Calculated Debye temperature and c-axis phonon-limited resistivity at 300 K of elemental crystals

The table below lists the Debye temperature and c-axis phonon-limited resistivity at 300 K of 12 elemental crystals, all calculated with PBEsol in the unnamed code.

\begin{tabular}{lrr}
\hline
crystal & elastic Debye temperature (K) & c-axis phonon-limited resistivity at 300 K (μΩ cm) \\
\hline
Be (hcp) & 1481.78 & 4.20 \\
Ru (hcp) & 582.05 & 5.15 \\
Si (I4\_1/amd) & 547.60 & 6.95 \\
Tc (hcp) & 501.08 & 11.14 \\
Os (hcp) & 484.15 & 5.39 \\
Re (hcp) & 407.11 & 9.93 \\
Al (hcp) & 384.68 & 2.43 \\
Hf (P6/mmm) & 256.18 & 34.96 \\
Y (P6\_3/mmc) & 245.98 & 42.05 \\
Ag (hcp) & 238.63 & 1.90 \\
Ag (P6\_3/mmc) & 238.28 & 1.77 \\
In (hcp) & 75.09 & 9.27 \\
\hline
\end{tabular}

Knowing the Debye temperature of a crystal in this table tells one little about its c-axis phonon-limited resistivity at 300 K. No crystal in the table has a Debye temperature above that of Be, which comes to 1481.78 K, and none falls below that of In, at 75.09 K.